The defect formation energy, outward shift of the neighbours and maximum shift of a host atom of point defects in crystals that contain tungsten

The table below lists the defect formation energy, outward shift of the neighbours and maximum shift of a host atom of 15 point defects in crystals that contain tungsten, calculated with PBE+D3(BJ) in VASP 6.6.1.

| crystal | crystal structure | defect | defect formation energy (eV) | mean outward shift of neighbours (Å) | max. shift of a host atom (Å) |
|---|---|---|---|---|---|
| Ta2WMoS8 | Pmm2 | Mo-on-Ta antisite (site 1 of 2), cell of 24 atoms | 0.414 | -0.03 | 0.0 |
| NbW3SeS7 | Pm | S vacancy (site 1 of 7), cell of 23 atoms | 3.377 | -0.05 | 0.1 |
| W4Te3Se5 | P3m1 | Se-on-W antisite (site 2 of 4), cell of 36 atoms | 3.507 | 0.17 | 0.3 |
| W3MoSe3S5 | Cm | S vacancy (site 5 of 5), cell of 23 atoms | 3.528 | -0.04 | 0.1 |
| W4Te3S5 | Pm | S vacancy (site 1 of 5), cell of 23 atoms | 3.935 | -0.03 | 0.0 |
| W2TeS3 | P3m1 | S-on-W antisite (next to 3 S and 3 Te), cell of 24 atoms | 3.961 | 0.07 | 0.1 |
| NbWS4 | Pmma | S-on-W antisite, cell of 24 atoms | 4.302 | 0.08 | 0.2 |
| VWMo2S8 | Pmm2 | S-on-Mo antisite (site 2 of 2), cell of 24 atoms | 4.796 | 0.05 | 0.1 |
| TaWSe2S2 | P-6m2 | S-on-W antisite, cell of 24 atoms | 4.823 | 0.06 | 0.1 |
| WMoSe4 | P-6m2 | Se-on-Mo antisite, cell of 24 atoms | 5.095 | 0.09 | 0.2 |
| WMo3Se8 | Pmm2 | Se-on-Mo antisite (site 2 of 3), cell of 24 atoms | 5.146 | 0.09 | 0.2 |
| TaWSe3S | P3m1 | S-on-W antisite, cell of 24 atoms | 5.154 | 0.10 | 0.2 |
| VW2MoS8 | Pmm2 | S-on-W antisite (site 1 of 2), cell of 24 atoms | 5.697 | 0.03 | 0.1 |
| W3MoS8 | Pmm2 | S-on-W antisite (site 2 of 3), cell of 24 atoms | 5.717 | 0.01 | 0.1 |
| W2SeS3 | P-6m2 | W vacancy (site 3 of 3), cell of 35 atoms | 6.204 | 0.04 | 0.1 |

The table shows a tendency for the outward shift of the neighbours to be larger in crystals whose maximum shift of a host atom is larger. The trend does not hold for the S vacancy in NbW3SeS7 and the Mo-on-Ta antisite in Ta2WMoS8. Although the maximum shift of a host atom of the S vacancy in NbW3SeS7 is larger, at 0.1 Å compared with 0.0 Å, its outward shift of the neighbours is smaller: -0.05 Å against -0.03 Å. Among these crystals, the Se-on-W antisite in W4Te3Se5 has the largest outward shift of the neighbours, at 0.17 Å, and the S vacancy in NbW3SeS7 the smallest, at -0.05 Å. Averaged over the 12 crystals that contain sulfur, the outward shift of the neighbours is 0.02 Å. For the remaining crystals the mean is 0.12 Å. The defect energies are for neutral defects, with atoms exchanged against the pure elements.